The table below lists the calculated mean nearest-neighbour distance, formation energy and Fermi velocity of 7 crystals that contain zirconium, obtained with revPBE in Quantum ESPRESSO. Only the mean atomic mass is not computed here. It is fixed by the formula of each crystal.

| crystal | mean nearest-neighbour distance (Å) | mean atomic mass (u) | formation energy (eV/atom) | mean Fermi velocity (×10⁵ m/s) |
|---|---|---|---|---|
| Zr3Hf (Cu3Au type) | 3.214 | 113 | 0.0472 | 4.211 |
| Zr3Al (Cu3Au type) | 3.112 | 75 | -0.2961 | 3.126 |
| Zr3Si (Cu3Au type) | 3.062 | 75 | -0.3456 | 3.393 |
| ZrRu (CsCl type) | 2.842 | 96 | -0.6504 | 5.873 |
| ZrS (rock salt) | 2.624 | 62 | -1.2957 | 7.791 |
| ZrC (rock salt) | 2.360 | 52 | -0.9155 | 5.659 |
| ZrN (rock salt) | 2.304 | 53 | -1.6078 | 10.002 |

The formation energy and the mean nearest-neighbour distance tend to rise together, with a higher formation energy generally accompanied by a larger mean nearest-neighbour distance. Not every crystal follows this pattern. Compare ZrC and ZrS, whose formation energy values are -0.9155 eV/atom and -1.2957 eV/atom, respectively. Although the formation energy of ZrC is higher, its mean nearest-neighbour distance (2.360 Å) is smaller than that of ZrS (2.624 Å). The 3 crystals that have the rock-salt structure have a mean formation energy of -1.2730 eV/atom, compared with -0.3112 eV/atom for the rest. The formation energy spans from -1.6078 eV/atom for ZrN up to 0.0472 eV/atom for Zr3Hf.